## Table of surface energy, work function, density of states near the Fermi level and mean nearest-neighbour distance for films with (100) faces that contain germanium

The table lists 8 films with (100) faces that contain germanium together with their surface energy, work function, density of states near the Fermi level and mean nearest-neighbour distance. All values were calculated with PBEsol in VASP.

| crystal | crystal structure | film | surface energy (J/m²) | work function (eV) | DOS within 0.2 eV of the Fermi level (states/eV per atom) | mean nearest-neighbour distance (Å) |
|---|---|---|---|---|---|---|
| LaScGe(100) | I4/mmm | 4.3 Å | 1.107 | 2.899 | 1.23 | 2.809 |
| SrNi2Ge2(100) | I4/mmm | 12.4 Å | 1.199 | 3.916 | 0.64 | 2.483 |
| MnFeGe4(100) | I422 | 5.8 Å | 1.473 | 4.388 | 0.64 | 2.412 |
| HfTiSi3Ge(100) | C2 | 8.6 Å | 1.817 | 4.112 | 0.46 | 2.550 |
| Ni2SiGe(100) | P2_1 | 4.6 Å | 0.893 | 4.649 | 0.42 | 2.331 |
| Pd2SiGe(100) | Pmn2_1 | 6.9 Å | 1.430 | 4.558 | 0.35 | 2.406 |
| NiPdSiGe(100) | Pmn2_1 | 10.0 Å | 1.550 | 4.668 | 0.35 | 2.334 |
| Cu3Ge(100) | Pmmn | 10.4 Å | 1.164 | 4.843 | 0.35 | 2.563 |

There is a general trend between the work function and the density of states near the Fermi level. It is not strict, but a larger work function mostly means a lower density of states near the Fermi level. MnFeGe4(100) and HfTiSi3Ge(100) run against this tendency. Although MnFeGe4(100) has the larger work function (4.388 eV, compared with 4.112 eV for HfTiSi3Ge(100)), its density of states near the Fermi level of 0.64 states/eV per atom is higher than the 0.46 states/eV per atom of HfTiSi3Ge(100). Look at the column for the work function. Its largest entry, 4.843 eV, is that of Cu3Ge(100). Its smallest entry, 2.899 eV, is that of LaScGe(100).